A computational survey of mean nearest-neighbour distance and band gap in crystals that contain germanium

This table collects revPBE+D3(BJ) results for the mean nearest-neighbour distance and band gap of 16 crystals that contain germanium. I performed the calculations with CP2K.

\begin{tabular}{lrr}
\hline
crystal & mean nearest-neighbour distance (Å) & band gap (eV) \\
\hline
Ge2SnPbAs2P2 (Cm) & 2.552 & 0.000 \\
Ge11Sn5 (P3m1) & 2.523 & 0.000 \\
In2Ge2O7 (Fd-3m) & 1.969 & 1.119 \\
Rb2GeSnIBr5 (Pmmm) & 3.055 & 0.206 \\
Ge3N4 (Fd-3m) & 1.929 & 2.140 \\
CaGe2Sn2 (P-3m1) & 2.845 & 0.000 \\
CaSi2Ge2 (P-3m1) & 2.563 & 0.000 \\
GeO2 (Ima2) & 1.755 & 3.594 \\
Si2GeN4 (P2\_1/m) & 1.742 & 3.877 \\
Ge3SnO8 (C222) & 1.925 & 1.369 \\
SiGe5N8 (Pm) & 1.808 & 2.604 \\
MgGeP2 (I-42d) & 2.367 & 1.651 \\
Ge3N4 (P6\_3/m) & 1.841 & 2.153 \\
In2Ge2O7 (C2/m) & 1.832 & 1.833 \\
KAlGeO4 (P6\_3) & 1.920 & 3.928 \\
Si3Ge3N8 (Pm) & 1.757 & 3.521 \\
\hline
\end{tabular}

A larger band gap mostly goes along with a smaller mean nearest-neighbour distance in this set. Compare KAlGeO4 and SiGe5N8. The band gap of KAlGeO4 is larger (3.928 eV against 2.604 eV), but its mean nearest-neighbour distance is larger (1.920 Å against 1.808 Å), contrary to the tendency. In terms of mean nearest-neighbour distance, Rb2GeSnIBr5 (3.055 Å) and Si2GeN4 (1.742 Å) mark the two ends of the set.